Computed band gap and ionisation energy for films with (100) faces

Here we summarize HSE06@PBE calculations in GPAW of the band gap and ionisation energy for 10 films with (100) faces. The crystal structures were relaxed beforehand with PBEsol.

| crystal | crystal structure | film | band gap (eV) | ionisation energy (eV) |
|---|---|---|---|---|
| Al2InAsP2(100) | Imm2 | 4.0 Å | 2.7 | 6.1 |
| Ta2O5(100) | Pmmn | 3.8 Å | 4.8 | 7.9 |
| Si2Ge3Sn(100) | I-4m2 | 6.1 Å, H-capped | 1.7 | 4.8 |
| ZrHfO4(100) | Pmmn | 7.2 Å | 5.4 | 7.1 |
| ZnO(100) | P4_2/mnm | 8.3 Å | 2.9 | 7.2 |
| Al2O3(100) | C2/m | 17.3 Å | 6.1 | 8.2 |
| GeO2(100) | P4_12_12 | 9.9 Å | 5.1 | 9.7 |
| LiGaS2(100) | Pmn2_1 | 17.1 Å | 3.2 | 6.7 |
| GaInO3(100) | C2/m | 12.7 Å | 3.4 | 7.9 |
| Na5Br2Cl3(100) | C2/m | 18.2 Å | 5.7 | 7.3 |

As a rule, the ionisation energy is higher where the band gap is larger, with some exceptions. One exception is ZrHfO4(100), with a band gap of 5.4 eV and an ionisation energy of 7.1 eV, compared with GaInO3(100), with a band gap of 3.4 eV and an ionisation energy of 7.9 eV. Its band gap is larger, but its ionisation energy is lower. Comparing Na5Br2Cl3(100) with GeO2(100) gives a further exception. The band gap is larger for Na5Br2Cl3(100) (5.7 eV against 5.1 eV), but the ionisation energy of Na5Br2Cl3(100) is lower (7.3 eV against 9.7 eV). The band gap is largest for Al2O3(100), with 6.1 eV, and smallest for Si2Ge3Sn(100), with 1.7 eV.